**Table of band gaps for crystals that contain bromine**

For 12 crystals that contain bromine, the band gaps were calculated with LDA using FLEUR MaX-R8.1, and the results are collected in the table below. Structural relaxation was carried out separately, using PBE+D3(BJ), before the properties were calculated. The calculations do not produce the mean atomic mass, which is determined by the formula of each crystal. These results say nothing about whether every crystal listed can actually be made. Some are known only as calculated structures.

| crystal | band gap (eV) | mean atomic mass (u) |
|---|---|---|
| Mg4I5Br3 (Cm) | 3.39 | 80.95 |
| MgPbBr2Cl2 (Cm) | 2.93 | 77.04 |
| Li2CuBr2Cl (P3m1) | 2.07 | 45.45 |
| AuBr (I4_1/amd) | 1.60 | 138.44 |
| SiPBr (Ima2) | 0.85 | 46.32 |
| TiBrN (Pmmn) | 0.50 | 47.26 |
| MoAsBr (R3m) | 0.39 | 83.59 |
| InCuBr4 (P2/m) | 0.27 | 83.00 |
| ZnCdAsBr (R3m) | 0.00 | 83.15 |
| LiAsBr4 (R-3m) | 0.00 | 66.91 |
| ZrMoPBr (Pmm2) | 0.00 | 74.51 |
| Cd2AsBr (P3m1) | 0.00 | 94.91 |

For the 4 entries that contain arsenic, the mean band gap comes to 0.10 eV. For all other entries it is 1.45 eV. No clear trend links the mean atomic mass to the band gap across this set.